# Calculated density of states near the Fermi level and substitution energy for point defects in crystals that contain silicon

Each of the 10 point defects in crystals that contain silicon in the table has its density of states near the Fermi level and substitution energy listed, as calculated with r2SCAN in the unnamed code.

```
crystal,crystal structure,defect,DOS within 0.4 eV of the Fermi level (states/eV per atom),substitution energy (eV)
PtSi,Pnma,"Al-doped, cell of 32 atoms",0.23,-1.07
CeCo2Si2,I4/mmm,"Y-doped, cell of 25 atoms",0.94,-0.48
Si3Ge3Sn2C2,Cm,"In-doped, cell of 30 atoms",0.09,-0.17
Ti3Ta2Si3,Ama2,"As-doped, cell of 32 atoms",0.71,0.01
YSi2,I4_1/amd,"As-doped, cell of 30 atoms",0.41,0.02
HfTiSi2,Pmn2_1,"Al-doped, cell of 32 atoms",0.33,0.74
Si4Ge2C,Cm,"Co-doped, cell of 28 atoms",0.13,1.15
NiSi2,fluorite,"Be-doped, cell of 24 atoms",0.27,2.27
NiIr2RuSi8,Cmmm,"Zn-doped, cell of 24 atoms",0.26,2.62
WSi2,I4/mmm,"Ca-doped, cell of 27 atoms",0.18,3.83
```

For these crystals, the density of states near the Fermi level and the substitution energy show no evident connection. Of all entries, Ca-doped WSi2 has the highest substitution energy (3.83 eV) and Al-doped PtSi the lowest substitution energy (-1.07 eV).

Defects are neutral throughout, and each energy is for atoms exchanged with the pure elements.